**Crystals that contain phosphorus, calculated formation energy, density and mean nearest-neighbour distance**

The table lists formation energy, density and mean nearest-neighbour distance for 13 crystals that contain phosphorus, calculated with PBEsol in VASP. The mean atomic mass is not calculated but follows from the formula. Some of these crystals exist only on paper, and calculations of this kind do not show which can be made.

| crystal | formation energy (eV/atom) | mean atomic mass (u) | density (g/cm³) | mean nearest-neighbour distance (Å) |
|---|---|---|---|---|
| AlGa2BP4 (P-42m) | -0.31 | 37.64 | 3.517 | 2.1548 |
| ZnPbPN (P3m1) | 0.33 | 79.39 | 6.983 | 2.1654 |
| PdP2 (Pa-3) | -0.49 | 56.12 | 6.054 | 2.2502 |
| Mg5Co9P7 (P-6) | -0.66 | 41.37 | 5.645 | 2.2752 |
| Cu6AsP3 (R-3m) | 0.11 | 54.91 | 5.919 | 2.2998 |
| LiAlPBr (P6_3mc) | -0.21 | 36.20 | 2.514 | 2.3652 |
| Ga7Sb2P5 (R3m) | -0.25 | 63.32 | 4.703 | 2.3871 |
| AlGa2In2P5 (Imm2) | -0.34 | 55.09 | 4.126 | 2.4051 |
| Al2Ga5As5P2 (R3m) | -0.37 | 59.94 | 4.526 | 2.4121 |
| ReWP2 (Pmm2) | -0.32 | 108.00 | 12.697 | 2.4302 |
| SiSnPb2P4 (I-4) | 0.07 | 85.64 | 5.977 | 2.4434 |
| TaRuP (half-Heusler) | -0.53 | 104.33 | 10.682 | 2.5093 |
| MgPbAsP (R3m) | -0.02 | 84.35 | 5.076 | 2.5816 |

Of all entries, MgPbAsP has the largest mean nearest-neighbour distance and AlGa2BP4 the smallest mean nearest-neighbour distance, at 2.5816 Å and 2.1548 Å. A larger mean nearest-neighbour distance tends to go with a higher mean atomic mass, with some exceptions. The trend does not hold for LiAlPBr and ZnPbPN. LiAlPBr has the larger mean nearest-neighbour distance, 2.3652 Å against 2.1654 Å, but its mean atomic mass is lower, 36.20 u against 79.39 u. Although AlGa2BP4 and ZnPbPN have almost equal mean nearest-neighbour distance (2.1548 Å, 2.1654 Å), the mean atomic mass is 37.64 u for AlGa2BP4 and 79.39 u for ZnPbPN.